Distance to the site's neighbours, density of states near the Fermi level, change in volume per atom and maximum atomic spin moment of point defects in crystals that contain iron

We have now calculated the distance to the site's neighbours, density of states near the Fermi level, change in volume per atom and maximum atomic spin moment for 8 point defects in crystals that contain iron, using PBE in the unnamed plane-wave code, and the results are collected in the table.

```
crystal      crystal structure                      defect  mean distance to neighbours (Å)  DOS within 0.4 eV of the Fermi level (states/eV per atom)  change in volume (%)  max. spin moment of an atom (μB)
TaFe2                 P6_3/mmc  Nb-doped, cell of 36 atoms                            2.842                                                        1.3                  0.07                             1.368
Al2FeB6                   R-3m                    6.25% Ge                            2.411                                                        0.2                  0.85                             1.760
Fe                         bcc  Pt-doped, cell of 32 atoms                            2.533                                                        0.9                  2.61                             2.392
Fe2Ni2CuAu                  Pm                      25% Zn                            2.618                                                        0.9                 −1.87                             2.656
FePd                      R-3m                      25% Ag                            2.716                                                        0.9                  1.80                             2.937
FeNi6                     R-3m                    4.17% Mn                            2.526                                                        1.3                  0.74                             3.071
Fe3CoNi3Pt5               P2/m                    8.33% Al                            2.673                                                        0.8                  0.02                             3.170
Fe2Ni2PdPt3               Cmmm                    16.7% Au                            2.727                                                        1.0                  0.98                             3.207
```

Put side by side, the distance to the site's neighbours and maximum atomic spin moment values show no clear pattern.